## Computed lattice parameter b and lattice parameter a for crystals of space group I2_12_12_1

The following table gives lattice parameter b and lattice parameter a for 19 crystals of space group I2_12_12_1. The values were obtained from PET-OMAD-S calculations performed with UPET. The mean atomic mass is not a calculated result but follows directly from the chemical formula.

```
crystal,b (Å),a (Å),mean atomic mass (u)
ZnGeAsP,5.56,5.51,61
MgCdSeS,5.86,5.86,62
BeGeTeC,4.95,4.92,55
ZnPbAsP,5.82,5.77,95
GaCuSeS,5.43,5.41,61
MgGeSbAs,6.25,6.09,73
GaInAsN,5.41,5.21,68
HfSiGeN4,6.94,6.03,48
CdAsP,7.53,4.54,73
ZnSnAsP,5.74,5.70,72
ZnSiAsP,5.49,5.45,50
GaCuTeS,5.66,5.60,73
CdSnAsP,6.02,5.96,84
SiGe,5.54,5.54,50
Cd2SeS,5.96,5.95,84
GeSn2C,5.69,5.57,81
GaInAsP,5.75,5.75,73
AlAgSeS,5.84,5.67,61
HfSnS4,7.07,7.06,71
```

A larger lattice parameter a is, for the most part, accompanied by a larger lattice parameter b. ZnSnAsP and CdAsP run against this tendency. The lattice parameter a of ZnSnAsP is larger (5.70 Å against 4.54 Å), yet its lattice parameter b is smaller (5.74 Å against 7.53 Å).

Of all entries, the lattice parameter a is largest for HfSnS4, at 7.06 Å, and smallest for CdAsP, at 4.54 Å. Separating the table into the 4 crystals that contain tin and the rest gives mean values of lattice parameter a of 6.07 Å and 5.55 Å, respectively.